## Computed electron affinity and band gap for films with (010) faces

For 15 films with (010) faces I calculated electron affinity and band gap with HSE06@PBE. The runs were done in GPAW, and the results are in the table. Geometries come from an earlier relaxation with PBEsol.

| crystal | crystal structure | film | electron affinity (eV) | band gap (eV) |
|---|---|---|---|---|
| K4NaCl5(010) | Immm | 6.2 Å | 1.1 | 6.135 |
| CaF2(010) | Pnma | 5.3 Å | 1.3 | 8.998 |
| YTaO4(010) | P2/c | 5.4 Å | 2.3 | 6.642 |
| Ba2LaTaO6(010) | C2/m | 9.1 Å | 2.6 | 3.593 |
| AlGaInAs3(010) | Cm | 4.1 Å | 3.4 | 2.303 |
| SiSn(010) | Amm2 | 16.9 Å, H-capped | 3.5 | 1.305 |
| AlGaAsP(010) | Pmc2_1 | 20.4 Å | 3.9 | 1.686 |
| ZnGeN2(010) | P2_1/c | 6.4 Å | 3.9 | 2.864 |
| Ge2SnTe2Se(010) | Cm | 10.4 Å | 4.0 | 0.688 |
| B4PN3(010) | Cm | 4.1 Å | 4.1 | 2.753 |
| Al2SiGeO7(010) | Cm | 3.9 Å | 4.1 | 2.962 |
| GaInN2(010) | Cm | 6.7 Å | 4.4 | 1.810 |
| PdPtSe4(010) | P2_1/c | 11.8 Å | 4.4 | 0.747 |
| GaBSO2(010) | Ima2 | 18.0 Å | 4.7 | 2.245 |
| Si2Ge2Cl(010) | – | 13 Å, H-capped, Cl at the surface | 5.0 | 0.908 |

The electron affinity of Si2Ge2Cl(010) is the largest in the set (5.0 eV), and that of K4NaCl5(010) is the smallest (1.1 eV). Crystals with a larger electron affinity tend to have a smaller band gap, though not without exceptions. Compare GaBSO2(010) with Ge2SnTe2Se(010): electron affinity 4.7 eV against 4.0 eV, so GaBSO2(010) has the larger electron affinity. Its band gap, 2.245 eV, is still larger than the 0.688 eV of Ge2SnTe2Se(010).